## Formation energy and volume per atom of crystals of space group Pm

The table covers 11 crystals of space group Pm. Its columns give the formation energy and volume per atom, as calculated with PBEsol in VASP. The mean atomic mass depends only on the formula. The calculations do not affect it.

| crystal | formation energy (eV/atom) | volume per atom (Å³) | mean atomic mass (u) |
|---|---|---|---|
| Sc4Al3GaN8 | −1.498 | 9.999 | 28 |
| MnFe5Co2NiPt | 0.030 | 11.474 | 71 |
| ZnGa2SnN4 | −0.308 | 12.387 | 47 |
| Ni3IrSi4 | −0.630 | 12.502 | 60 |
| Al2NiCu4Ag | −0.185 | 12.521 | 59 |
| CoNi2AuSi4 | −0.431 | 12.803 | 61 |
| ZrNi3Si3Ge | −0.503 | 13.896 | 53 |
| PdIrGe | −0.250 | 14.815 | 124 |
| Zn6Te3Se2S | −0.527 | 24.466 | 80 |
| Ba4Ge2TeSe4S3 | −1.369 | 29.587 | 88 |
| CsSrBr2Cl | −2.196 | 39.452 | 83 |

The smallest volume per atom is found for Sc4Al3GaN8, with 9.999 Å³. The largest is found for CsSrBr2Cl, with 39.452 Å³. Most crystals with a larger volume per atom also show a higher mean atomic mass. ZrNi3Si3Ge goes against this tendency when set beside MnFe5Co2NiPt. Its volume per atom is larger (13.896 Å³ against 11.474 Å³). Its mean atomic mass is lower (53 u against 71 u). Averaged over the 5 crystals that contain nickel, the volume per atom is 12.639 Å³. Averaged over the others, it is 21.784 Å³.